**Minimum direct gaps of crystals that contain tellurium**

GLLB-SC calculations in GPAW give the minimum direct gaps of the 8 crystals that contain tellurium listed here. The crystal structures come from an earlier relaxation with r2SCAN. The formula alone fixes the mean atomic mass, so it is not a result of the calculations.

```
crystal	minimum direct gap (eV)	mean atomic mass (u)
Na2TeO3 (Pma2)	5.2	36.9
WMo2TeO12 (P4)	2.2	43.5
Zn3TeSeS (Imm2)	2.0	72.5
ZnTe (P6_3mc)	2.0	96.5
ZnTe (zinc blende)	2.0	96.5
ZnCdTe2 (P-4m2)	1.5	108.2
Cd2PbTe2Se (Imm2)	2.0	127.7
Pb3Te2S (I4/mmm)	0.9	151.5
```

The minimum direct gap is largest for Na2TeO3 and smallest for Pb3Te2S, at 5.2 eV and 0.9 eV. Crystals with a higher mean atomic mass mostly have a smaller minimum direct gap. Against this tendency, Cd2PbTe2Se has a higher mean atomic mass than ZnCdTe2 (127.7 u against 108.2 u) and yet a larger minimum direct gap (2.0 eV against 1.5 eV).